SIESTA calculations with vdW-DF-cx supplied the band gap, ionisation energy and electron affinity of the 11 films that contain sulfur tabulated below. Relaxed structures served as input, obtained beforehand with PBEsol.

| crystal | crystal structure | film | band gap (eV) | ionisation energy (eV) | electron affinity (eV) |
|---|---|---|---|---|---|
| ZrS2(010) | P2_1/c | 12.7 Å | 0.710 | 3.93 | 3.215 |
| Sc2S3(010) | C2/m | 21.9 Å | 0.991 | 5.23 | 4.237 |
| MgS2(11-20) | R-3m | 9.8 Å | 1.095 | 4.89 | 3.800 |
| Zn3Hg2SeS4(010) | Imm2 | 7.9 Å | 1.218 | 5.38 | 4.165 |
| SnPbSeS(11-20) | R3m | 4.2 Å | 1.343 | 4.63 | 3.285 |
| Cs2RbKS6(010) | Cm | 15.3 Å | 1.461 | 4.13 | 2.668 |
| GaInS3(10-10) | R32 | 3.7 Å | 1.885 | 6.14 | 4.260 |
| LiAlS2(11-20) | R3m | 9.4 Å | 1.996 | 5.88 | 3.885 |
| Y2SO2(11-20) | P-3m1 | 5.6 Å | 2.068 | 3.93 | 1.861 |
| CdPbSeS(11-20) | R3m | 6.1 Å | 2.082 | 5.12 | 3.034 |
| MgZn2CdS4(11-20) | R3m | 7.8 Å | 2.647 | 6.03 | 3.384 |

The ionisation energy and the electron affinity mostly rise together in this table. Compared with Sc2S3(010), MgZn2CdS4(11-20) has a higher ionisation energy, 6.03 eV against 5.23 eV. Even so, its electron affinity of 3.384 eV is smaller than that of Sc2S3(010), 4.237 eV. In the comparison of CdPbSeS(11-20) with SnPbSeS(11-20), too, the tendency does not hold. With 5.12 eV, CdPbSeS(11-20) has the higher ionisation energy of the two (SnPbSeS(11-20): 4.63 eV), yet its electron affinity of 3.034 eV is smaller than the 3.285 eV found for SnPbSeS(11-20). Of the crystals listed, GaInS3(10-10) has the largest electron affinity, 4.260 eV, and Y2SO2(11-20) the smallest, 1.861 eV.